## Calculated Fermi velocity, maximum atomic spin moment and density of states near the Fermi level of crystals of three elements

For 8 crystals of three elements, I computed the Fermi velocity, maximum atomic spin moment and density of states near the Fermi level with the unnamed code at the r2SCAN level, and the results are collected in the following table.

```
crystal                mean Fermi velocity (×10⁵ m/s)  max. spin moment of an atom (μB)  DOS within 0.2 eV of the Fermi level (states/eV per atom)
DyPtBi (half-Heusler)                            0.49                              4.86                                                       2.52
Ni2BrN (P-6m2)                                   1.50                              1.46                                                       0.48
MnPdO2 (R-3m)                                    2.99                              3.47                                                       0.50
Fe2PtSn (F-43m)                                  5.87                              3.14                                                       0.40
ZrVGe2 (P4/mmm)                                  3.09                              1.40                                                       0.43
ZnCuO2 (P-6m2)                                   3.56                              0.63                                                       0.25
Ti2VPt (Heusler)                                 2.82                              1.55                                                       0.69
AlCu2Mo (F-43m)                                  4.28                              1.45                                                       0.46
```

Where one crystal has a higher density of states near the Fermi level than another, its maximum atomic spin moment is in most cases larger too. The tendency does not hold for Ni2BrN and Fe2PtSn. The density of states near the Fermi level is 0.48 states/eV per atom for Ni2BrN and 0.40 states/eV per atom for Fe2PtSn, so it is higher for Ni2BrN, whereas the maximum atomic spin moment of Ni2BrN (1.46 μB) is smaller than that of Fe2PtSn (3.14 μB). The maximum atomic spin moment ranges from 0.63 μB for ZnCuO2 to 4.86 μB for DyPtBi. Of the crystals in the table, 3 contain platinum. Their mean maximum atomic spin moment is 3.18 μB, compared with 1.68 μB for the remaining ones.